Crystals that contain scandium compared by volume per atom, density and band gap

For 8 crystals that contain scandium, volume per atom, density and band gap were calculated with r2SCAN+rVV10 in the unnamed code and are tabulated below.

| crystal | structure | volume per atom (Å³) | density (g/cm³) | band gap (eV) |
|---|---|---|---|---|
| Sc2TaNbO8 | I-4 | 10.79 | 6.3 | 3.87 |
| ScAlSb2O6 | R3m | 12.84 | 5.3 | 3.64 |
| Y2ScAlO6 | P-6m2 | 12.57 | 4.6 | 3.62 |
| Sc2Ge2O5 | P-3m1 | 12.84 | 4.5 | 1.08 |
| Sc2GeTe4 | R-3m | 29.10 | 5.5 | 0.84 |
| LuScAu2Sn2 | P-4m2 | 22.96 | 10.3 | 0.15 |
| ScInGeS | P3m1 | 24.77 | 4.4 | 0.00 |
| ScZnPd | Cmcm | 16.85 | 7.1 | 0.00 |

- A larger volume per atom tends to go with a smaller band gap.
- Counter to this, the band gap of Sc2GeTe4 (0.84 eV) is larger than that of ScZnPd (0.00 eV), although Sc2GeTe4 has the larger volume per atom (29.10 Å³ against 16.85 Å³).
- A mean band gap of 3.05 eV holds for the 4 crystals that contain oxygen, compared with 0.25 eV for the others.